### Poisson's ratio, lattice thermal conductivity at 300 K and volume per atom in crystals that contain aluminium

Calculated with PET-OMat-S in UPET: Poisson's ratio, lattice thermal conductivity at 300 K and volume per atom of 7 crystals that contain aluminium.

```
crystal,Poisson's ratio,lattice thermal conductivity at 300 K (W/(m K)),volume per atom (Å³)
MgAl2Se4 (I-42m),0.274,10,25.850
AlGaInSb3 (P3m1),0.276,10,32.253
AlGaInAs3 (P3m1),0.265,16,25.599
Al4AsP3 (P3m1),0.259,44,21.511
Ba2TaAlO6 (Fm-3m),0.267,7,13.059
ScAlN2 (R-3m),0.233,16,9.990
AlIn2As2P (Cm),0.269,17,26.328
```

As a rule, where the volume per atom is larger, the Poisson's ratio is higher too. The tendency does not always hold. For AlGaInAs3, the volume per atom is larger than for Ba2TaAlO6 (25.599 Å³ against 13.059 Å³), and still its Poisson's ratio is lower (0.265 against 0.267). The Poisson's ratio ranges from 0.233 for ScAlN2 to 0.276 for AlGaInSb3.